## The mean nearest-neighbour distance, minimum direct gap, electron affinity and surface energy of films that contain indium

In the following table, 8 films that contain indium are compared by their mean nearest-neighbour distance, minimum direct gap, electron affinity and surface energy, each value calculated with PBE in VASP.

```
crystal           crystal structure    film  mean nearest-neighbour distance (Å)  minimum direct gap (eV)  electron affinity (eV)  surface energy (J/m²)
AlInSbAs(11-20)                 R3m   8.7 Å                                 2.60                      1.0                     4.0                   0.34
Al3Ga2InSb6(100)                 C2  20.0 Å                                 2.70                      0.7                     4.1                   0.53
GaInN2(010)                      Cm   8.5 Å                                 1.98                      0.7                     4.8                   1.31
GaInSb2(11-20)                  R3m   4.5 Å                                 2.70                      1.3                     3.8                   0.30
InBBiAs(11-20)                  R3m   8.3 Å                                 2.28                      0.5                     4.0                   0.33
GaIn3Sb4(010)                    Cm  11.6 Å                                 2.78                      0.5                     4.0                   0.36
AlIn2Sb3(100)                 I-4m2   6.9 Å                                 2.79                      0.6                     4.5                   0.43
GaInAs2(11-20)                 P3m1   4.2 Å                                 2.48                      1.8                     3.6                   0.33
```

A tendency can be seen for the electron affinity to be larger in crystals whose surface energy is higher. Compared with AlIn2Sb3(100), Al3Ga2InSb6(100) has the higher surface energy (0.53 J/m² against 0.43 J/m²). Even so, its electron affinity is smaller: 4.1 eV against 4.5 eV.

Averaged over the 3 crystals that contain arsenic, the electron affinity is 3.9 eV. For the remaining crystals the mean is 4.2 eV. GaInN2(010) has the largest electron affinity in the table, 4.8 eV, and GaInAs2(11-20) the smallest electron affinity, 3.6 eV.